## Gap between filled and empty levels and outward shift of the neighbours for a set of oxygen vacancies in crystals that contain oxygen

For 11 oxygen vacancies in crystals that contain oxygen, gap between filled and empty levels and outward shift of the neighbours were computed with VASP at the r2SCAN level and are collected below.

```
crystal    crystal structure                                     defect  gap between filled and empty levels (eV)  mean outward shift of neighbours (Å)
AlGaIn2O6                 Cm  O vacancy (site 2 of 6), cell of 29 atoms                                       2.0                                 0.744
SiO2                  rutile                O vacancy, cell of 23 atoms                                       4.2                                -0.046
Ca6PtO8                Fm-3m  O vacancy (6-fold site), cell of 29 atoms                                       0.0                                 0.039
ZnCd5O6                P-3m1  O vacancy (site 3 of 3), cell of 35 atoms                                       0.0                                 0.017
PbBiSbO6                P312                O vacancy, cell of 26 atoms                                       1.3                                 0.074
ZnCdO2                  P3m1  O vacancy (site 4 of 6), cell of 35 atoms                                       0.1                                -0.106
Cu2O                   Pn-3m                O vacancy, cell of 23 atoms                                       1.2                                -0.330
ZrHf2GeO8              I-42m  O vacancy (3-fold site), cell of 23 atoms                                       1.6                                -0.042
LuScTa2O8                 C2  O vacancy (site 1 of 4), cell of 23 atoms                                       1.4                                -0.015
LaYP2O8                I-4m2  O vacancy (site 1 of 2), cell of 35 atoms                                       4.2                                -0.103
Mg2GeO4               spinel                O vacancy, cell of 27 atoms                                       2.7                                -0.162
```

The tabulated values show no consistent link between outward shift of the neighbours and gap between filled and empty levels.